**Band gaps of crystals of space group P3_121**

VASP 6.6.1 was used with r2SCAN to calculate band gaps. The calculations cover 7 crystals of space group P3_121. The table below gives the results. PBE was used for an earlier relaxation of the crystal structures. Mean atomic masses are taken from the chemical formulas. They are not outputs of the calculations.

```
crystal  band gap (eV)  mean atomic mass (u)
Te                0.34                 127.6
Se                1.24                  79.0
GaBiO4            1.33                  57.1
GaAsO4            3.65                  34.8
AlNO4             5.96                  17.5
SiO2              6.23                  20.0
AlPO4             6.26                  20.3
```

In this table, a larger band gap tends to go with a lower mean atomic mass. The tendency has exceptions. The tendency does not hold for every pair. For AlPO4, the band gap is larger than for AlNO4 (6.26 eV and 5.96 eV), but the mean atomic mass is higher (20.3 u and 17.5 u). The largest band gap in the table is that of AlPO4, 6.26 eV. The smallest is that of Te, 0.34 eV.